Calculated shear modulus, density, bulk modulus and mean nearest-neighbour distance of crystals that contain indium

I calculated the shear modulus, density, bulk modulus and mean nearest-neighbour distance of 12 crystals that contain indium with PET-OMat-S, using UPET, and collect the results in the table below.

| crystal | shear modulus (GPa) | density (g/cm³) | bulk modulus (GPa) | mean nearest-neighbour distance (Å) |
|---|---|---|---|---|
| Sc6Al4GaInN12 (P-1) | 121.98 | 4.81 | 204 | 2.1257 |
| In4B4As3PN4 (P3m1) | 68.03 | 5.65 | 110 | 1.8403 |
| ScIn3O6 (R3) | 63.29 | 6.22 | 154 | 2.1271 |
| GaInBP3 (Imm2) | 49.13 | 4.20 | 88 | 2.2519 |
| InBSbN (R3m) | 43.34 | 6.12 | 83 | 1.9006 |
| AlInP2 (R3m) | 36.29 | 3.60 | 69 | 2.4257 |
| InNi2Bi (Pmn2_1) | 28.47 | 10.32 | 94 | 2.6332 |
| In2NiAg (C2/m) | 27.08 | 8.05 | 76 | 2.6854 |
| Ga2In4SbAs5 (C2) | 26.71 | 5.28 | 49 | 2.6149 |
| Al3In5Sb6As2 (Pm) | 22.81 | 4.95 | 43 | 2.6802 |
| In3Sb2P (I-4m2) | 22.22 | 5.19 | 42 | 2.7484 |
| GaIn3 (Cmmm) | 6.97 | 6.80 | 41 | 3.1888 |

The shear modulus and the bulk modulus broadly go together in this table. A higher shear modulus usually comes with a higher bulk modulus. The trend breaks down for InBSbN relative to InNi2Bi. Its shear modulus is higher, at 43.34 GPa against 28.47 GPa, but its bulk modulus is lower, at 83 GPa against 94 GPa. I find a mean shear modulus of 77.78 GPa for the 3 crystals that contain nitrogen, and of 31.44 GPa for the rest. I find the highest shear modulus for Sc6Al4GaInN12 (121.98 GPa) and the lowest shear modulus for GaIn3 (6.97 GPa).